**Calculated band gaps of crystals of space group P4mm that contain oxygen**

Given below are band gaps of 11 crystals of space group P4mm that contain oxygen, as calculated with r2SCAN using GPAW 26.7.0. The crystal structures had been relaxed with a different method, PBEsol, before these calculations. The mean atomic mass column is fixed by composition and is not a result of the calculations.

```
crystal	mean atomic mass (u)	band gap (eV)
HfPbO3	86.74	2.661
ZrHfPb2O6	78.01	2.609
PbZrO3	69.28	2.566
Sr2TiPbO6	52.63	1.294
Ba2ZrTiO6	50.97	2.865
WMoO6	46.97	0.471
BaTiO3	46.64	2.250
CaTi2PbO6	43.90	2.340
Sr2ZrTiO6	41.03	2.436
KNbO3	36.00	2.014
CaZrO3	35.86	4.048
```

The band gap and the mean atomic mass vary independently of each other in this set, as far as can be seen. A mean band gap of 2.905 eV is found for the 5 crystals that contain zirconium, against 1.838 eV for the rest. Of all entries, CaZrO3 has the largest band gap (4.048 eV) and WMoO6 the smallest (0.471 eV).

Whether each of these crystals can be made is not shown by such calculations, and some are known only on paper.